# Band gap, electron affinity and surface energy for a set of films with (100) faces

Here we consider 12 films with (100) faces and report their band gap, electron affinity and surface energy, which were calculated at the r2SCAN level with VASP.

```
crystal         crystal structure    film  band gap (eV)  electron affinity (eV)  surface energy (J/m²)
CdHg4Te5(100)               I-4m2   9.2 Å            1.0                     4.2                  0.174
TlS(100)                   I4/mcm  11.5 Å            1.3                     4.6                  0.206
Pb4TeSeS2(100)               C2/m  14.1 Å            1.4                     4.1                  0.391
Ga2InSb3(100)               I-4m2   4.4 Å            0.9                     4.0                  0.422
BaTeS2(100)               P-42_1m   3.6 Å            1.3                     3.3                  0.446
CuAsS(100)                   Pnma   5.6 Å            0.5                     4.1                  0.454
GaIn2Sb3(100)                Imm2   9.0 Å            0.9                     3.9                  0.459
Li2GeO3(100)               Cmc2_1   4.8 Å            4.4                     1.9                  0.686
LaCuSO(100)                P4/nmm   7.9 Å            1.9                     2.1                  0.843
WO3(100)                   P4/ncc   5.2 Å            3.2                     5.5                  0.972
HfO2(100)                I4_1/amd   8.0 Å            4.8                     2.2                  1.199
MgSb2O6(100)             P4_2/mnm   9.4 Å            2.3                     6.3                  1.514
```

The electron affinity ranges from 1.9 eV for Li2GeO3(100) to 6.3 eV for MgSb2O6(100). There is no evident connection here between the electron affinity and the band gap. The 3 crystals that contain antimony have a mean electron affinity of 4.7 eV, compared with 3.6 eV for the rest.